Calculated values of volume per atom and density across crystals of space group Pm

We compute the volume per atom and density of 6 crystals of space group Pm with MACE-MPA-0, using MACE, and collect the results in the table below. We obtain the mean atomic mass from the chemical formula, not from the calculations.

```
crystal,mean atomic mass (u),volume per atom (Å³),density (g/cm³)
Ti2WMoC2N2,53,10.139,8.753
Zr4HfTi3Si8,57,16.514,5.729
NiPdRu6Si4,74,13.002,9.407
LaTi3Si4,49,17.659,4.641
Al2Ga2AsP3,45,21.567,3.477
CoNiRu2Si4,54,12.891,6.958
```

The largest volume per atom belongs to Al2Ga2AsP3 (21.567 Å³) and the smallest volume per atom to Ti2WMoC2N2 (10.139 Å³). A higher density mostly goes with a smaller volume per atom in this set.

NiPdRu6Si4 and Ti2WMoC2N2 illustrate a departure: the density is 9.407 g/cm³ for NiPdRu6Si4 and 8.753 g/cm³ for Ti2WMoC2N2, but the volume per atom of NiPdRu6Si4 (13.002 Å³) is larger than that of Ti2WMoC2N2 (10.139 Å³). The higher density of NiPdRu6Si4 compared with Ti2WMoC2N2, despite its larger volume per atom, follows from its heavier atoms: the mean atomic mass is 74 u for NiPdRu6Si4 and 53 u for Ti2WMoC2N2. Density is mean atomic mass over volume per atom.